Values of maximum shift of a host atom, outward shift of the neighbours, gap between filled and empty levels and defect formation energy are given for 8 point defects in crystals that contain carbon. They were obtained from PBEsol calculations run in GPAW.

| crystal | crystal structure | defect | max. shift of a host atom (Å) | mean outward shift of neighbours (Å) | gap between filled and empty levels (eV) | defect formation energy (eV) |
|---|---|---|---|---|---|---|
| GeSiC2 | R3m | Ge-on-C antisite (next to 1 Ge and 3 Si), cell of 28 atoms | 0.280 | 0.3 | 1.138 | 3.006 |
| SnC | P6_3mc | Sn-on-C antisite (site 1 of 3), cell of 36 atoms | 0.381 | 0.4 | 0.203 | 3.920 |
| Si4SnC5 | Cm | Si vacancy (site 3 of 4), cell of 29 atoms | 0.248 | 0.2 | 0.000 | 7.912 |
| SiSn3C4 | P-43m | Si-on-Sn antisite, cell of 32 atoms | 0.213 | −0.2 | 1.503 | −1.543 |
| Si5SnC6 | P3m1 | Si vacancy (site 2 of 5), cell of 47 atoms | 0.308 | 0.3 | 0.000 | 7.211 |
| SiC5 | P3m1 | C vacancy (site 2 of 5), +0.75% biaxial strain in the (0001) plane, cell of 53 atoms | 1.521 | −0.4 | 0.331 | 0.575 |
| SiC | P6_3mc | C-on-Si antisite (site 2 of 2), cell of 32 atoms | 0.219 | −0.2 | 1.367 | 3.335 |
| GeC | P-6m2 | Ge vacancy, cell of 35 atoms | 0.226 | 0.2 | 0.000 | 3.034 |

Pair with matching defect formation energy but differing gap between filled and empty levels: the Ge-on-C antisite in GeSiC2 (3.006 eV, 1.138 eV) and the Ge vacancy in GeC (3.034 eV, 0.000 eV). A higher defect formation energy mostly goes with a smaller gap between filled and empty levels in these crystals. Counter to this, the Sn-on-C antisite in SnC combines a higher defect formation energy than the Ge vacancy in GeC (3.920 eV against 3.034 eV) with a larger gap between filled and empty levels (0.203 eV against 0.000 eV).

The defect energies given are for neutral defects, with atoms exchanged with the pure elements.